# Crystals of two elements: maximum zone-centre phonon frequency without LO shift, volume per atom and density

The table below lists the maximum zone-centre phonon frequency without LO shift, volume per atom and density of 17 crystals of two elements, as calculated with BEEF-vdW in VASP. It should be kept in mind that the mean atomic mass is determined by the formula, not by the calculations.

```
crystal     structure  max. phonon at Γ, no LO shift (cm⁻¹)  volume per atom (Å³)  mean atomic mass (u)  density (g/cm³)
Au3Pt      Cu3Au type                                 141.3                  17.9                 196.5            18.25
In2Rh    antifluorite                                 147.2                  22.3                 110.8             8.26
TaCu2          P6/mmm                                 246.1                  14.1                 102.7            12.08
VTe2         P6_3/mmc                                 284.8                  27.4                 102.0             6.19
ZnTe           P6_422                                 170.1                  27.4                  96.5             5.85
LaGa2        I4_1/amd                                 224.9                  24.3                  92.8             6.34
LaSi2        I4_1/amd                                 415.4                  21.7                  65.0             4.98
TiSe          WC type                                 276.0                  17.4                  63.4             6.06
TiCu2          P6/mmm                                 234.3                  13.6                  58.3             7.11
Ti3Cu           Pm-3n                                 300.3                  15.7                  51.8             5.49
SnO2           rutile                                 703.9                  12.7                  50.2             6.57
CoN       zinc blende                                 583.8                   9.7                  36.5             6.21
NiN       zinc blende                                 501.4                  10.3                  36.4             5.85
MnN       zinc blende                                 497.7                   9.8                  34.5             5.86
MgO         rock salt                                 362.1                   9.7                  20.2             3.46
SiC              P3m1                                 913.9                  10.5                  20.0             3.19
Li2O     antifluorite                                 594.5                   8.3                  10.0             2.00
```

In general, the maximum zone-centre phonon frequency without LO shift decreases as the mean atomic mass increases, although the correspondence is not strict. SnO2 departs from this trend. Its mean atomic mass is higher than that of MgO (50.2 u against 20.2 u), yet its maximum zone-centre phonon frequency without LO shift is higher (703.9 cm⁻¹ against 362.1 cm⁻¹). Of the crystals listed, SiC has the highest maximum zone-centre phonon frequency without LO shift, at 913.9 cm⁻¹, and Au3Pt the lowest maximum zone-centre phonon frequency without LO shift, at 141.3 cm⁻¹. Of the crystals in the table, 3 contain oxygen. Their mean maximum zone-centre phonon frequency without LO shift is 553.5 cm⁻¹, while that of the remaining crystals is 352.7 cm⁻¹.